The table below lists the volume per atom and density of 9 crystals that contain beryllium, calculated with PBE in the unnamed plane-wave code. Unlike the other columns, the mean atomic mass requires no calculation, as it is fixed by the formula.

| crystal | mean atomic mass (u) | volume per atom (Å³) | density (g/cm³) |
|---|---|---|---|
| Be2Pd (P6/mmm) | 41.48 | 10.5 | 6.6 |
| BeTe2 (P6/mmm) | 88.07 | 25.9 | 5.6 |
| BeSe3 (P6/mmm) | 61.48 | 21.2 | 4.8 |
| BePdP3 (P4mm) | 41.67 | 18.5 | 3.7 |
| BeSe2 (P6/mmm) | 55.65 | 25.7 | 3.6 |
| Be5Te (P3) | 28.78 | 16.2 | 3.0 |
| Be2B3 (R-3c) | 10.09 | 7.2 | 2.3 |
| NaBe4 (Pm-3m) | 11.81 | 12.5 | 1.6 |
| NaBe6C3 (Cmmm) | 11.31 | 16.0 | 1.2 |

On the whole, the density tends to rise with the mean atomic mass. For BeSe3 and Be2Pd the pattern is reversed: BeSe3 has the higher mean atomic mass (61.48 u vs 41.48 u) but the lower density (4.8 g/cm³ vs 6.6 g/cm³). BeSe3 is the less dense of the two even though its atoms are heavier. The reason is that they take up more room, with a volume per atom of 21.2 Å³ against 10.5 Å³ for Be2Pd.